# Densities of states near the Fermi level of crystals of space group R3 that contain silicon

Using GPAW 26.7.0 at the LDA level, we obtain the densities of states near the Fermi level for 7 crystals of space group R3 that contain silicon. The table below summarizes them. The formula of each crystal fixes its mean atomic mass, so this column is not a computed result.

| crystal | DOS within 0.2 eV of the Fermi level (states/eV per atom) | mean atomic mass (u) |
|---|---|---|
| SiGe7 | 0.171 | 67 |
| Ni4Si3Ge | 0.331 | 49 |
| Ni3PtSi4 | 0.371 | 60 |
| Ti4Si3Ge | 0.713 | 44 |
| Mn3FeSi4 | 1.006 | 42 |
| Fe4Si3Sn | 1.017 | 53 |
| MnCr3Si4 | 1.087 | 40 |

The density of states near the Fermi level spans a range from 0.171 states/eV per atom for SiGe7 to 1.087 states/eV per atom for MnCr3Si4. The table shows a general tendency for the density of states near the Fermi level to drop as the mean atomic mass grows. One exception concerns Fe4Si3Sn and Ti4Si3Ge: Fe4Si3Sn has the higher mean atomic mass, 53 u compared with 44 u, but its density of states near the Fermi level, 1.017 states/eV per atom, is higher than the 0.713 states/eV per atom of Ti4Si3Ge. For the 3 crystals that contain germanium, the density of states near the Fermi level averages 0.405 states/eV per atom. The remaining crystals average 0.870 states/eV per atom.